**Computed band gap and volume per atom for a set of crystals that contain cadmium**

The table below lists the band gap and volume per atom of 11 crystals that contain cadmium, all calculated with MS2 in VASP 6.6.1.

```
crystal             structure  band gap (eV)  volume per atom (Å³)
HgCdSe2                  P3m1            0.0                 29.01
CsCdBr3      cubic perovskite            1.2                 34.06
CdPbSe2                P4/mmm            0.0                 25.86
CdAs2                  I4_122            0.6                 24.93
Mg3CdTe2Se2              Pmmm            0.4                 23.74
GaInCdO4                  R3m            0.9                 12.77
CaCd2                  I4/mmm            0.0                 25.00
Mg2CdN2                 P-3m1            0.5                 12.59
CdPbS2                  P-4m2            1.4                 30.17
CdF2                 fluorite            3.3                 13.18
CdO                 rock salt            0.0                 13.14
```

Knowing the band gap of a crystal here says little about its volume per atom.